# Crystals of space group Pmmn: band gap on the k-point mesh and maximum atomic spin moment

For 14 crystals of space group Pmmn, the table gives the band gap on the k-point mesh and maximum atomic spin moment calculated with r2SCAN in VASP. All calculations start from structures relaxed with PBE+U. Zero stands for any gap under 0.1 eV.

| crystal | gap on the k-point mesh (eV) | max. spin moment of an atom (μB) |
|---|---|---|
| Mn4Ag3O8 | 0.00 | 3.75 |
| BaFeRhO4 | 0.49 | 4.09 |
| NaNbV2O8 | 1.32 | 0.00 |
| CsVF4 | 0.92 | 1.85 |
| SrV3O7 | 1.37 | 1.05 |
| BaCr3O7 | 0.00 | 2.30 |
| BaV2NiO7 | 0.00 | 1.71 |
| SrNi2O3 | 0.00 | 0.84 |
| Sr4VCoO8 | 0.00 | 2.55 |
| CsCrCoO4 | 0.00 | 2.38 |
| V2CdO5 | 1.00 | 1.01 |
| NaLiMn4O8 | 0.33 | 3.75 |
| RbNa2NiO3 | 0.00 | 0.85 |
| RbKCo2F8 | 1.34 | 3.19 |

The largest maximum atomic spin moment in the table belongs to BaFeRhO4 (4.09 μB), the smallest to NaNbV2O8 (0.00 μB). There is no clear link between maximum atomic spin moment and band gap on the k-point mesh among these crystals. A mean maximum atomic spin moment of 1.36 μB is found for the 6 crystals that contain vanadium, against 2.64 μB for the others.